Calculated lattice parameter a, estimated Vickers hardness and formation energy for crystals of space group Imm2

Below are the lattice parameter a, estimated Vickers hardness and formation energy of 12 crystals of space group Imm2, all calculated with r2SCAN in the unnamed code.

```
crystal     a (Å)  estimated Vickers hardness (GPa)  formation energy (eV/atom)
SiSn        4.251                              6.11                      0.2131
In5AsP3N    4.093                              5.22                     -0.2292
GaIn2Sb3    4.534                              3.84                     -0.2301
GaIn2Sb2As  4.414                              4.02                     -0.2612
In3AsP2     4.225                              4.90                     -0.3784
In3As2P     4.271                              4.63                     -0.3845
Ga5AsP3N    3.766                              9.04                     -0.3871
Ga2InN3     3.280                             13.35                     -0.4306
Ga3AsP2     3.906                              8.21                     -0.4989
Al3As2P     3.968                              7.12                     -0.6686
Al3AsP2     3.922                              7.46                     -0.7063
Al5AsP3N    3.763                              8.44                     -0.7169
```

In terms of estimated Vickers hardness, the range runs from 3.84 GPa for GaIn2Sb3 up to 13.35 GPa for Ga2InN3. Crystals with a higher estimated Vickers hardness mostly have a smaller lattice parameter a, though not in every case. Against this, SiSn has a higher estimated Vickers hardness than In5AsP3N (6.11 GPa against 5.22 GPa), while its lattice parameter a is larger: 4.251 Å against 4.093 Å. There is no steady trend in the estimated Vickers hardness down the group in Al3AsP2 7.46 GPa, Ga3AsP2 8.21 GPa, In3AsP2 4.90 GPa.